## Computed formation energy and transverse speed of sound in crystals that contain oxygen

The table below lists the formation energy and transverse speed of sound of 10 crystals that contain oxygen, all calculated with MACE-MPA-0+D3(BJ) in MACE.

| crystal | formation energy (eV/atom) | transverse speed of sound (km/s) |
|---|---|---|
| PbZrO3 (cubic perovskite) | -2.592 | 3.120 |
| Y4Cu4Se3SO4 (I4mm) | -2.073 | 2.347 |
| BaNa2MgPNO8 (P3) | -2.106 | 3.263 |
| ScTaNbAlO8 (Cm) | -3.143 | 3.508 |
| Sc2GaInO6 (R-3) | -2.730 | 3.640 |
| Y2ScAlO6 (P-6m2) | -3.601 | 3.877 |
| Mg2Zn3O5 (Imm2) | -2.075 | 3.095 |
| ScInCu2O4 (P2/m) | -1.865 | 2.574 |
| SrZn2O3 (Immm) | -2.038 | 3.204 |
| BaSrHf2O6 (Fm-3m) | -3.615 | 3.605 |

At one end of the range stands Y2ScAlO6, with a transverse speed of sound of 3.877 km/s, and at the other Y4Cu4Se3SO4, with 2.347 km/s. A higher formation energy generally goes along with a lower transverse speed of sound in this set. An example of an exception is provided by SrZn2O3 and Mg2Zn3O5. The formation energy is higher for SrZn2O3 (-2.038 eV/atom) than for Mg2Zn3O5 (-2.075 eV/atom), but the transverse speed of sound is higher for SrZn2O3, at 3.204 km/s against 3.095 km/s. Although the formation energy of Y4Cu4Se3SO4 (-2.073 eV/atom) is close to that of BaNa2MgPNO8 (-2.106 eV/atom), the transverse speed of sound is quite different: 2.347 km/s for Y4Cu4Se3SO4 against 3.263 km/s for BaNa2MgPNO8. These results do not establish that each crystal can actually be made. Some of the structures considered exist only on paper.